**Calculated Drude plasma energy, product of resistivity and mean free path and minimum optical phonon frequency of crystals that contain indium**

Below are 8 crystals that contain indium with their Drude plasma energy, product of resistivity and mean free path and minimum optical phonon frequency. All values are calculated, with r2SCAN in the unnamed plane-wave code.

| crystal | structure | Drude plasma energy (eV) | resistivity × mean free path (×10⁻¹⁶ Ω m²) | min. optical phonon at Γ (cm⁻¹) |
|---|---|---|---|---|
| AlInSbN | R3m | 2.8 | 39.66 | 69.5 |
| LaIn3 | Cu3Au type | 6.0 | 11.90 | 67.6 |
| In2Rh | P4/mmm | 6.1 | 11.27 | 83.1 |
| InAuPdSn | P3m1 | 7.1 | 9.54 | 78.0 |
| In2Rh | antifluorite | 7.3 | 9.00 | 142.3 |
| In2Au | antifluorite | 7.6 | 11.08 | 114.4 |
| InAg | WC type | 7.6 | 11.50 | 71.5 |
| ZnIn2 | fluorite | 8.6 | 9.37 | 100.9 |

- The minimum optical phonon frequency ranges from 67.6 cm⁻¹ for LaIn3 to 142.3 cm⁻¹ for In2Rh (antifluorite).
- As a rule, the minimum optical phonon frequency falls as the product of resistivity and mean free path rises in this table, though not in every case.
- I note AlInSbN and LaIn3 as one departure from the rule. The product of resistivity and mean free path of AlInSbN (39.66 ×10⁻¹⁶ Ω m²) is larger than that of LaIn3 (11.90 ×10⁻¹⁶ Ω m²), and still its minimum optical phonon frequency, 69.5 cm⁻¹, is higher than 67.6 cm⁻¹.
- I would point to In2Rh (P4/mmm) and In2Au, whose product of resistivity and mean free path is 11.27 ×10⁻¹⁶ Ω m² and 11.08 ×10⁻¹⁶ Ω m², nearly the same, while the minimum optical phonon frequency is 83.1 cm⁻¹ for In2Rh (P4/mmm) and 114.4 cm⁻¹ for In2Au.